This section collects the ionisation energy, surface energy and electron affinity of 7 films with (010) faces. Every value was obtained from PBE calculations carried out in Quantum ESPRESSO 7.5.

```
crystal,crystal structure,film,ionisation energy (eV),surface energy (J/m²),electron affinity (eV)
LiPbIO(010),C2/m,8.1 Å,5.4,0.19,2.7
LaTaO4(010),Cmc2_1,22.5 Å,6.1,0.67,2.8
ZnHg2Se2S(010),Cm,4.2 Å,5.6,0.13,4.1
GaInAsP(010),Pmc2_1,21.5 Å,4.8,0.47,4.2
GaInS3(010),Cm,7.7 Å,6.3,0.25,4.4
HfGeO4(010),Cmmm,6.7 Å,7.4,0.84,5.4
MgZn3O4(010),Amm2,7.9 Å,5.8,2.52,5.8
```

- The two ends of the range in surface energy are marked by MgZn3O4(010), with 2.52 J/m², and by ZnHg2Se2S(010), with 0.13 J/m².
- Sorting the crystals by surface energy reveals a general tendency for the electron affinity to be larger where the surface energy is higher.
- A counterexample is provided by LaTaO4(010), whose surface energy of 0.67 J/m² is higher than the 0.25 J/m² of GaInS3(010), while its electron affinity of 2.8 eV is smaller than that of GaInS3(010), which is 4.4 eV.
- For the 4 crystals that contain oxygen, the surface energy averages 1.05 J/m². The remaining entries average 0.28 J/m².